### A table of effective hole mass and density for crystals that contain antimony

Below you will find 9 crystals that contain antimony. Their effective hole mass and density were calculated with PBE, and VASP 6.6.1 was the program used.

| crystal | hole mass (mₑ) | density (g/cm³) |
|---|---|---|
| Cs3Sb (Fm-3m) | 0.76 | 4.2 |
| ScSbTe3 (Cc) | 0.47 | 5.2 |
| In2Sb2Te5Se (Cm) | 0.42 | 5.9 |
| Al3SbAs2 (Cm) | 0.21 | 3.8 |
| LiSbTe2 (R3m) | 0.18 | 4.3 |
| Al2Ga4Sb2AsP3 (Cm) | 0.14 | 4.3 |
| AlGaSbAs (I2_12_12_1) | 0.11 | 4.6 |
| Al2InSbAs2 (Imm2) | 0.09 | 4.4 |
| GaAlSb2 (P-4m2) | 0.07 | 4.7 |

Among these crystals, In2Sb2Te5Se has the highest density (5.9 g/cm³). The lowest value, 3.8 g/cm³, is found for Al3SbAs2. Comparing density and effective hole mass in this table, no clear relation between the two appears. Splitting the table into two groups helps. Those that contain tellurium, 3 crystals in all, average 5.1 g/cm³ in density, compared with 4.3 g/cm³ for the rest. With PBE, volumes are usually a little larger than measured ones, so the densities are a little too low. Whether all of these crystals can be made is not something these calculations show. Some of them exist only on paper.